Below are the Fermi velocities of 8 crystals of space group Pmm2. The values come from vdW-DF-cx calculations done in SIESTA, not from measurement. Before these calculations, the structures had been relaxed with PBEsol. The mean atomic mass is not a result of the calculations. It follows directly from the formula.

| crystal | mean Fermi velocity (×10⁵ m/s) | mean atomic mass (u) |
|---|---|---|
| Ta3Zn | 3.024 | 152 |
| Hf3Zn | 2.202 | 150 |
| HfFeCoNi | 2.264 | 88 |
| Nb3Zn | 3.097 | 86 |
| FeCoNiPd | 2.718 | 70 |
| MnFeCoNi | 2.240 | 57 |
| CrFeCoNi | 2.791 | 56 |
| TiFeCoNi | 2.486 | 55 |

Nb3Zn has the highest Fermi velocity in the table, 3.097 ×10⁵ m/s, and Hf3Zn the lowest, 2.202 ×10⁵ m/s. No clear tendency links the mean atomic mass to the Fermi velocity in this table. The mean atomic mass barely separates Ta3Zn and Hf3Zn, at 152 u and 150 u. The Fermi velocity does: 3.024 ×10⁵ m/s against 2.202 ×10⁵ m/s.